The table lists the calculated surface energy, density of states near the Fermi level and net spin moment per atom of 13 films that contain ruthenium, obtained with PBEsol in SIESTA 5.4.2.

| crystal | crystal structure | film | surface energy (J/m²) | DOS within 0.2 eV of the Fermi level (states/eV per atom) | net moment per atom (μB) |
|---|---|---|---|---|---|
| Ni2Cu2Ru(001) | C2/m | 4.1 Å | 2.5 | 1.06 | 0.286 |
| CoCu2Ru(11-20) | P3m1 | 6.4 Å | 2.7 | 0.95 | 0.476 |
| CrRu2Si(110) | Heusler | 8.3 Å | 2.8 | 0.92 | 0.471 |
| Al4CoPtRu2(110) | P4/mmm | 4.2 Å | 2.5 | 1.07 | 0.170 |
| AlNiRu(001) | Cmcm | 3.8 Å | 2.5 | 1.16 | 0.328 |
| Mn2RuSi(110) | F-43m | 4.0 Å | 3.0 | 1.18 | 1.695 |
| Co3Ru(0001) | P6_3/mmc | 4.0 Å | 2.8 | 1.51 | 1.256 |
| CoRu(11-20) | R-3m | 7.7 Å | 3.2 | 1.49 | 0.695 |
| TiRuO4(010) | Cmmm | 13.2 Å | 0.8 | 0.55 | 0.122 |
| Co2RhRu2(11-20) | R3m | 6.5 Å | 3.1 | 1.43 | 0.605 |
| FeRu2Si(110) | Heusler | 4.2 Å | 2.8 | 1.35 | 0.814 |
| Ta2CoRu(110) | P4/mmm | 6.4 Å | 2.6 | 0.83 | 0.088 |
| FeRu2Sn(110) | Heusler | 6.5 Å | 2.2 | 1.06 | 0.901 |

Among these crystals, Mn2RuSi(110) has the largest net spin moment per atom, at 1.695 μB, and Ta2CoRu(110) the smallest net spin moment per atom, at 0.088 μB. In general, the density of states near the Fermi level is higher for crystals whose net spin moment per atom is larger. CoCu2Ru(11-20) runs against this tendency: its net spin moment per atom is larger than that of Al4CoPtRu2(110) (0.476 μB vs. 0.170 μB), but its density of states near the Fermi level is lower (0.95 states/eV per atom vs. 1.07 states/eV per atom). Crystals that contain silicon (3 in the table) average 0.993 μB in net spin moment per atom, the others 0.493 μB.